# Crystals with the rock-salt structure that contain copper: density and volume per atom

This table covers 11 crystals with the rock-salt structure that contain copper. It shows density and volume per atom. Each value is a PBE result from VASP 6.6.1.

| crystal | density (g/cm³) | volume per atom (Å³) |
|---|---|---|
| NaCu | 2.92 | 24.6 |
| CuI | 6.68 | 23.7 |
| RbCu | 2.68 | 46.2 |
| CuMo | 8.57 | 15.4 |
| BaCu | 4.55 | 36.6 |
| CuO | 6.91 | 9.6 |
| CuRu | 9.23 | 14.8 |
| AlCu | 4.65 | 16.1 |
| ZrCu | 6.62 | 19.4 |
| GaCu | 6.69 | 16.5 |
| CuAu | 12.54 | 17.2 |

In most cases, the volume per atom is smaller when the density is higher. This is a tendency, not a law. Take CuAu and CuO. CuAu has the higher density, 12.54 g/cm³ against 6.91 g/cm³. But its volume per atom is larger, 17.2 Å³ against 9.6 Å³. Density depends on two things: mean atomic mass and volume per atom. For CuAu, the volume per atom is larger than for CuO. Its atoms, however, are heavier on average, 130.26 u against 39.77 u. That makes CuAu the denser crystal. Volume per atom spans from 9.6 Å³ for CuO to 46.2 Å³ for RbCu. So RbCu has the largest volume per atom and CuO the smallest volume per atom.